## Calculated values of linear thermal expansion coefficient at 300 K and maximum zone-centre phonon frequency without LO shift for crystals that contain silicon

The linear thermal expansion coefficient at 300 K and maximum zone-centre phonon frequency without LO shift of 14 crystals that contain silicon were computed at the r2SCAN level with VASP. The table below gives the results.

| crystal | linear thermal expansion at 300 K (×10⁻⁶/K) | max. phonon at Γ, no LO shift (cm⁻¹) |
|---|---|---|
| SiO2 (Pa-3) | 4.46 | 833.54 |
| Si3Ge (Fmm2) | 3.07 | 508.97 |
| CdSiAsP (I2_12_12_1) | 5.19 | 462.23 |
| NiIrSi4 (P4/mmm) | 8.09 | 427.83 |
| HfWSi (Pnma) | 5.81 | 417.97 |
| HfRuSi (Pnma) | 6.07 | 410.41 |
| Cu2HgSiSe4 (I-42m) | 9.21 | 405.64 |
| ZrNiSi (Pnma) | 8.19 | 398.98 |
| ZrPdSi (Pnma) | 8.26 | 360.33 |
| BaSi2 (P4_332) | 11.36 | 351.15 |
| Cu2HgSiTe4 (I-42m) | 10.08 | 350.63 |
| FeSi (CsCl type) | 8.45 | 340.01 |
| NiSi2 (fluorite) | 9.89 | 333.00 |
| PtSi2 (fluorite) | 8.34 | 302.13 |

In general, the maximum zone-centre phonon frequency without LO shift was lower where the linear thermal expansion coefficient at 300 K was larger. BaSi2 and PtSi2 went against this tendency. BaSi2 had the larger linear thermal expansion coefficient at 300 K (11.36 ×10⁻⁶/K against 8.34 ×10⁻⁶/K), yet its maximum zone-centre phonon frequency without LO shift (351.15 cm⁻¹) was higher than that of PtSi2 (302.13 cm⁻¹). The highest maximum zone-centre phonon frequency without LO shift in the table belonged to SiO2 (833.54 cm⁻¹), the lowest to PtSi2 (302.13 cm⁻¹).